**Longitudinal speed of sound and shear modulus of crystals of three elements**

Below are the longitudinal speed of sound and shear modulus of 7 crystals of three elements. All values were calculated with PET-OMat-S using UPET.

```
crystal           longitudinal speed of sound (km/s)  shear modulus (GPa)
CoCuRu2 (Pmm2)                                   5.6                   95
AlWC2 (P-6m2)                                    6.4                   86
Co4RuSi10 (C2/m)                                 6.8                   61
Ge8Se5S3 (C2/m)                                  4.4                   33
LaIn2Ni (Cmmm)                                   3.8                   26
Ga4CuIr (I422)                                   4.0                   26
BaAlAg2 (R-3m)                                   3.3                   16
```

As a rough rule here, the higher the longitudinal speed of sound, the higher the shear modulus. A case that breaks the pattern is Co4RuSi10 next to CoCuRu2. Its longitudinal speed of sound is higher, 6.8 km/s compared with 5.6 km/s, and still its shear modulus is lower, 61 GPa compared with 95 GPa. The longitudinal speed of sound ranges from 3.3 km/s for BaAlAg2 up to 6.8 km/s for Co4RuSi10.